## Data set on crystals of four elements: shear modulus, electronic permittivity and static permittivity

In the table, 7 crystals of four elements are listed together with their shear modulus, electronic permittivity and static permittivity, obtained from PBE+D3(BJ) calculations performed in the unnamed plane-wave code.

| crystal | shear modulus (GPa) | electronic relative permittivity | static relative permittivity |
|---|---|---|---|
| WMoSeS3 (P3m1) | 46.0 | 12.625 | 13 |
| Mg2ZnSi3N6 (Cm) | 87.1 | 5.102 | 10 |
| Mg2ZnCdCl8 (P-1) | 11.3 | 3.195 | 7 |
| Li3AlGa2S6 (C2) | 20.7 | 5.495 | 9 |
| Al2PBrCl2 (P2/m) | 7.3 | 3.857 | 6 |
| Li3Al2GaS6 (C2) | 20.8 | 5.134 | 8 |
| WMoSe2S2 (P3m1) | 45.8 | 13.003 | 13 |

Of the crystals listed, Mg2ZnSi3N6 has the highest shear modulus, 87.1 GPa, and Al2PBrCl2 has the lowest shear modulus, 7.3 GPa. In general, the static permittivity is higher where the shear modulus is higher. This does not hold for Mg2ZnSi3N6 compared with WMoSe2S2. With a higher shear modulus, 87.1 GPa versus 45.8 GPa, Mg2ZnSi3N6 nonetheless has a lower static permittivity, 10 versus 13. Separating the 3 crystals that contain aluminium from the others gives mean shear moduli of 16.3 GPa and 47.5 GPa, respectively.